### Table of mean nearest-neighbour distance and maximum zone-centre phonon frequency without LO shift for crystals that contain barium

This table covers 13 crystals that contain barium. For each crystal it gives mean nearest-neighbour distance and maximum zone-centre phonon frequency without LO shift, as calculated with LDA in VASP.

```
crystal           structure  mean nearest-neighbour distance (Å)  max. phonon at Γ, no LO shift (cm⁻¹)
BaZrO3     cubic perovskite                               2.2528                                 523.5
BaAl4                I4/mmm                               2.8201                                 343.5
BaZr2PbO6              Pmm2                               2.1698                                 729.4
BaCaHf2O6              Amm2                               2.1255                                 821.7
BaS                P6_3/mmc                               3.0358                                 191.9
BaCaTi2O6             Fm-3m                               2.1055                                 828.4
BaTiO3                 P4mm                               2.0895                                 508.0
BaCa2Bi2              P-3m1                               3.2281                                 176.6
BaCaSn2O6            P4/mmm                               2.1745                                 818.5
BaSrZr2O6              Pmm2                               2.1963                                 810.5
BaS             zinc blende                               2.9747                                 202.9
Ba2LaTaO6               R-3                               2.1647                                 793.5
CsBa2PBr2             P-6m2                               3.2836                                 240.1
```

- The mean nearest-neighbour distance ranges from 2.0895 Å for BaTiO3 to 3.2836 Å for CsBa2PBr2.
- A higher maximum zone-centre phonon frequency without LO shift mostly goes with a smaller mean nearest-neighbour distance. This is a tendency, not a strict rule.
- One exception is BaCaSn2O6. Its maximum zone-centre phonon frequency without LO shift of 818.5 cm⁻¹ exceeds the 508.0 cm⁻¹ of BaTiO3. Its mean nearest-neighbour distance, 2.1745 Å, is nevertheless larger than the 2.0895 Å of BaTiO3.